Calculations with VASP 6.6.1 at the r2SCAN+rVV10 level furnish the minimum direct gap, lattice parameter a and density of the 7 crystals of space group P3_121 collected in the following table.

| crystal | minimum direct gap (eV) | a (Å) | density (g/cm³) |
|---|---|---|---|
| HgTe | 0.871 | 4.576 | 8.7 |
| CdTe | 0.758 | 4.533 | 6.4 |
| Te | 0.308 | 4.475 | 6.2 |
| B2Se3 | 1.983 | 5.780 | 4.0 |
| B2O3 | 7.653 | 4.325 | 2.6 |
| B2S3 | 2.496 | 5.432 | 2.2 |
| S | 2.547 | 4.415 | 2.2 |

Taken as a whole, the table shows the minimum direct gap decreasing as the density increases, albeit not in every case. Compare HgTe with Te: the density is higher for HgTe (8.7 g/cm³, against 6.2 g/cm³), whereas the minimum direct gap is larger (0.871 eV, against 0.308 eV). The 3 crystals that contain tellurium have a mean minimum direct gap of 0.646 eV, the remainder one of 3.670 eV. The minimum direct gap is largest for B2O3, with 7.653 eV, and smallest for Te, with 0.308 eV.